Here are mean nearest-neighbour distance and density for 9 crystals that contain sulfur. The calculations used MACE-MPA-0 and were carried out in MACE 0.3.16. The mean atomic mass is derived from the formula, not from the calculations.

\begin{tabular}{lrrr}
\hline
crystal & mean nearest-neighbour distance (Å) & mean atomic mass (u) & density (g/cm³) \\
\hline
MgSO4 (I-4) & 1.559 & 20.06 & 1.863 \\
CuSO4 (F-43m) & 1.553 & 26.60 & 2.163 \\
Mg3SeS2 (P-3m1) & 2.646 & 36.00 & 3.191 \\
Zn2SO (P-4m2) & 2.121 & 44.70 & 4.684 \\
Co3Sn2S2 (R-3m) & 2.312 & 68.33 & 7.299 \\
GaIn3Se3S3 (P1) & 2.518 & 74.73 & 5.244 \\
BaSrHf2S6 (P-6m2) & 2.722 & 77.43 & 5.020 \\
ZnPbSeS (P4/mmm) & 2.842 & 95.90 & 6.684 \\
ZnPb2Te2S (P3m1) & 2.808 & 127.84 & 5.930 \\
\hline
\end{tabular}

A larger mean nearest-neighbour distance tends to go with a higher mean atomic mass. Mg3SeS2 and Co3Sn2S2 run against this tendency. The mean nearest-neighbour distance of Mg3SeS2 is larger, at 2.646 Å against 2.312 Å. Yet its mean atomic mass is lower, at 36.00 u against 68.33 u. The mean nearest-neighbour distance ranges from 1.553 Å for CuSO4 to 2.842 Å for ZnPbSeS.